Calculated distance to the site's neighbours and change in volume per atom of point defects in crystals that contain iron

The table lists the distance to the site's neighbours and change in volume per atom of 19 point defects in crystals that contain iron. All values were calculated with MACE-MPA-0 in MACE 0.3.16.

```
crystal    crystal structure                                             defect  mean distance to neighbours (Å)  change in volume (%)
AlFeO3                   R32                         Mn-doped, cell of 40 atoms                           1.9811                 -0.22
TaFePb2O6              Fm-3m                         Ca-doped, cell of 40 atoms                           2.1688                  3.01
FeNiB2                  Amm2                         Cu-doped, cell of 24 atoms                           2.1852                  0.58
BaFe2As2              I4/mmm                                              25% P                           2.1931                 -1.97
InFeO3                   R3c                                           12.5% Cd                           2.2945                  1.92
FeCo2Si              Heusler                                             25% Ge                           2.4778                  1.65
FeCo4Ni                 P3m1   6.25% Ga, +1% biaxial strain in the (0001) plane                           2.5075                  0.51
FeSi                   P2_13                                           12.5% Co                           2.5214                 -0.38
Fe3Ge2                 P-6m2                                           11.1% Al                           2.5588                  2.33
FeNi3             Cu3Au type                         Pt-doped, cell of 32 atoms                           2.5633                  1.31
ScFeBi2O6                 R3                         Pb-doped, cell of 30 atoms                           2.5647                 -0.17
GaFe3               P6_3/mmc                         Co-doped, cell of 24 atoms                           2.5773                 -0.14
FeNi6Pt               P4/mmm                         Pd-doped, cell of 32 atoms                           2.5863                 -0.13
AlFe3                  Fm-3m                         In-doped, cell of 32 atoms                           2.5992                  2.04
Fe3Ni5Pt4               Pmmm                                             25% Zn                           2.6279                 -1.38
FeMoSbP                   Pm                                            12.5% W                           2.6999                  0.03
Li2FeTe2               P-4m2                                              25% W                           2.7036                  0.83
FePt                  P4/mmm  12.5% Au, +1.6% biaxial strain in the (001) plane                           2.7520                  1.33
MnFePt6               P4/mmm                                           8.33% Ag                           2.7995                  0.66
```

The distance to the site's neighbours does not follow the change in volume per atom in any clear way in this table. At the top of the range in distance to the site's neighbours stands MnFePt6 with 8.33% Ag, with 2.7995 Å. At the bottom stands Mn-doped AlFeO3, with 1.9811 Å.